The effective hole mass and minimum direct gap of crystals of three elements

For 10 crystals of three elements, the effective hole mass and minimum direct gap were calculated with mBJ using VASP and are given below. All structures had been relaxed with PBEsol prior to these calculations. Mean atomic masses follow from the composition and are not outputs of the calculations.

```
crystal,structure,mean atomic mass (u),hole mass (mₑ),minimum direct gap (eV)
Au2BiS3,P2_1/c,116.5,0.97,0.9
RhAgO2,R-3m,60.7,2.08,1.1
Cd2SnS3,P-3m1,73.3,0.63,1.6
Li2SnO2,P-3m1,32.9,1.15,1.7
Mg2HgO3,P-3m1,49.5,1.24,2.3
Al5Ga2As7,C2,57.1,0.27,2.4
HfTeO4,Cmmm,61.7,2.27,2.6
GaAl3N4,P3m1,25.8,0.80,4.4
ScAlO3,R3c,24.0,1.34,6.0
LuYO3,P3m1,62.4,1.07,6.5
```

The largest effective hole mass belongs to HfTeO4 (2.27 mₑ), the smallest to Al5Ga2As7 (0.27 mₑ). The mean atomic mass and the effective hole mass show no clear relation in this table. For the 6 crystals that contain oxygen, the effective hole mass averages 1.52 mₑ, compared with 0.67 mₑ for the rest.